Crystals that contain zinc and their elastic constant C12, Debye temperature and refractive index

For 10 crystals that contain zinc, the elastic constant C12, Debye temperature and refractive index were calculated with PBEsol. The program used was VASP. The table below shows the results.

| crystal | structure | C12 (GPa) | elastic Debye temperature (K) | long-wavelength refractive index |
|---|---|---|---|---|
| Zn2InPN4 | I-4 | 129.42 | 551.0 | 2.4 |
| ZnSnBi2O6 | R3 | 126.12 | 269.1 | 2.5 |
| Mg3ZnSi2O8 | P-3m1 | 106.70 | 580.1 | 1.8 |
| Mg3ZnGe2O8 | P-3m1 | 97.18 | 492.4 | 1.9 |
| Mg4ZnCdO6 | P-3m1 | 96.95 | 640.2 | 2.0 |
| Zn2SeS | P3m1 | 54.26 | 305.0 | 2.6 |
| MgZnCd2S4 | P3m1 | 51.48 | 260.0 | 2.4 |
| MgZn2S3 | P3m1 | 51.24 | 341.7 | 2.3 |
| Zn2SeS | R3m | 49.94 | 308.9 | 2.6 |
| MgZnTe2 | P3m1 | 31.91 | 194.2 | 2.7 |

Crystals with a higher refractive index mostly have a lower Debye temperature. This is a tendency, not a strict rule. Zn2SeS (R3m) and MgZnCd2S4 do not follow this tendency. Zn2SeS (R3m) has the higher refractive index (2.6 against 2.4), but its Debye temperature is higher (308.9 K against 260.0 K). MgZnTe2 has the highest refractive index, 2.7. Mg3ZnSi2O8 has the lowest, 1.8.